The following table holds calculated elastic constant C12, elastic constant C11 and Young's modulus for 14 crystals of space group P-6m2. The calculations used EAM and were run in LAMMPS.

```
crystal  C12 (GPa)  C11 (GPa)  Young's modulus (GPa)
Co6NiPt     164.99      268.8                    177
Co3Pd       157.48      258.7                    154
Co3Cu5      150.29      159.1                     52
FeCo2Pd     149.98      231.8                    136
FeNi2       145.37      246.8                    145
TiCo4W      142.19      292.9                    177
AgAu2Pt     139.77      206.7                     93
Fe2Pd       135.81      213.4                    117
Ni5Pd       133.73      267.2                    162
Co3Ag       133.22      224.0                    139
Ni2Pd       121.38      223.1                    133
CoCuAg2     117.26      194.8                    106
Cu7Au       110.58      154.6                     78
NiAg3        97.07      166.7                     94
```

No crystal here exceeds TiCo4W in elastic constant C11, and none falls below Cu7Au. In most cases, where the Young's modulus is higher, the elastic constant C11 is higher too. Compare Co3Ag and FeCo2Pd: the first has the higher Young's modulus, 139 GPa against 136 GPa, but its elastic constant C11 is lower, 224.0 GPa against 231.8 GPa. The mean elastic constant C11 is 169.5 GPa for the 3 crystals that contain copper and 236.4 GPa for the others.